# A comparison of volume per atom, lattice thermal conductivity at 300 K and maximum zone-centre phonon frequency without LO shift across crystals with the rock-salt structure

The table below lists the volume per atom, lattice thermal conductivity at 300 K and maximum zone-centre phonon frequency without LO shift of 7 crystals with the rock-salt structure, all calculated with PET-MAD-S 1.6 in UPET.

```
crystal,volume per atom (Å³),lattice thermal conductivity at 300 K (W/(m K)),"max. phonon at Γ, no LO shift (cm⁻¹)"
CaTe,32.6,8.6,157
NaF,12.1,21.0,268
MgO,9.3,53.4,404
KF,18.8,7.2,203
NaCl,22.0,5.3,173
CaO,13.8,26.3,280
SrS,27.7,14.3,188
```

The lattice thermal conductivity at 300 K ranges from 5.3 W/(m K) for NaCl up to 53.4 W/(m K) for MgO. Broadly speaking, the lattice thermal conductivity at 300 K and the maximum zone-centre phonon frequency without LO shift rise together, though there are some exceptions. One exception concerns CaTe and KF. The lattice thermal conductivity at 300 K is higher for CaTe (8.6 W/(m K)) than for KF (7.2 W/(m K)), while the maximum zone-centre phonon frequency without LO shift of CaTe, at 157 cm⁻¹, is lower than that of KF, at 203 cm⁻¹.